Here the calculated mean nearest-neighbour distance and density are shown for 10 crystals that contain germanium. The values come from revTPSS calculations carried out in VASP. No calculation is involved in the mean atomic mass, which is obtained from the formula.

```
crystal      structure  mean nearest-neighbour distance (Å)  density (g/cm³)  mean atomic mass (u)
TiGe4SnO12          C2                               1.7772            4.507                    36
Ti2GeO6           C222                               1.7787            2.558                    29
GeO2          P4_2/mnm                               1.8838            6.199                    35
GeSn3C4          P-43m                               2.0881            6.533                    60
TiGe2SnO6       P4/mmm                               2.1012            5.498                    41
Nb4Co4Si3Ge      P-43m                               2.4139            7.261                    64
Pt2Ir2SiGe3         Pm                               2.4508           13.747                   128
Ge5Sn3           P-43m                               2.5669            5.433                    90
Ge3Sn5Pb2           Cm                               2.6468            6.367                   123
ZrTiSiGe          Pmmm                               2.7110            6.008                    60
```

At 2.7110 Å, the mean nearest-neighbour distance of ZrTiSiGe is the largest in this set, while TiGe4SnO12 has the smallest mean nearest-neighbour distance, 1.7772 Å. As a general tendency, the mean atomic mass and the mean nearest-neighbour distance rise together: crystals whose mean atomic mass is higher usually have a larger mean nearest-neighbour distance. One exception is Pt2Ir2SiGe3 compared with ZrTiSiGe: its mean atomic mass is higher, 128 u against 60 u, but its mean nearest-neighbour distance of 2.4508 Å is smaller than the 2.7110 Å of ZrTiSiGe. These results do not tell whether every crystal listed can actually be made. Some are known only from calculations.